Calculations with optB88-vdW in VASP give the minimum direct gap, effective hole mass and effective electron mass of 6 crystals of space group R3m, collected in the table below. These values rest on structures that had already been relaxed with a different method, PBE.

```
crystal      minimum direct gap (eV)  hole mass (mₑ)  electron mass (mₑ)
Ti2Pt2SiGe                      1.18             0.7               0.554
SiC                             3.41             0.6               0.364
SiGe                            0.67             0.2               0.260
MgZn2Cd2S5                      1.33             0.5               0.156
Al7Sb3As4                       0.49             0.2               0.087
MgZn2Cd2Te5                     0.66             0.2               0.069
```

As a rule, minimum direct gap and effective hole mass rise together in this table. SiC and Ti2Pt2SiGe go against this tendency. SiC has the larger minimum direct gap (3.41 eV against 1.18 eV), yet its effective hole mass is smaller than that of Ti2Pt2SiGe: 0.6 mₑ compared with 0.7 mₑ. For minimum direct gap, the 3 crystals that contain silicon average 1.75 eV, against 0.83 eV for the others.